The table below lists the calculated minimum direct gap, mean nearest-neighbour distance and maximum zone-centre phonon frequency without LO shift of 12 crystals that contain tellurium. All values were obtained with optB88-vdW in CP2K.

```
crystal           minimum direct gap (eV)  mean nearest-neighbour distance (Å)  max. phonon at Γ, no LO shift (cm⁻¹)
CsLaTe2 (R-3m)                       1.98                                 3.41                                   141
LaTlTe2 (R-3m)                       1.62                                 3.32                                   136
W2TeSe3 (P3m1)                       0.97                                 2.60                                   288
W3Te5Se (Cm)                         0.89                                 2.68                                   247
InTlTe2 (I4/mcm)                     0.69                                 3.08                                   174
W2Te3Se (P3m1)                       0.69                                 2.70                                   260
GeSb2Te2S2 (R3m)                     0.61                                 2.86                                   227
HgTe (P3_221)                        0.54                                 2.81                                   156
ZnCdTeSe (R3m)                       0.53                                 2.60                                   204
As2Te2Se (R-3m)                      0.46                                 2.86                                   211
Ge2Bi2Te5 (Cm)                       0.31                                 2.91                                   158
Cd2TeSe (P-4m2)                      0.28                                 2.75                                   159
```

Among these crystals, W2TeSe3 has the highest maximum zone-centre phonon frequency without LO shift, at 288 cm⁻¹, and LaTlTe2 the lowest, at 136 cm⁻¹. The table points to an inverse tendency: the maximum zone-centre phonon frequency without LO shift mostly declines as the mean nearest-neighbour distance grows.

One departure from the rule concerns InTlTe2 and HgTe. Although InTlTe2 has the larger mean nearest-neighbour distance (3.08 Å, compared with 2.81 Å), its maximum zone-centre phonon frequency without LO shift of 174 cm⁻¹ is higher than the 156 cm⁻¹ of HgTe. W2Te3Se and ZnCdTeSe form another exception: W2Te3Se has the larger mean nearest-neighbour distance (2.70 Å against 2.60 Å), yet its maximum zone-centre phonon frequency without LO shift of 260 cm⁻¹ is higher than the 204 cm⁻¹ of ZnCdTeSe. A mean maximum zone-centre phonon frequency without LO shift of 265 cm⁻¹ is found for the 3 entries that contain tungsten, compared with 174 cm⁻¹ for the rest.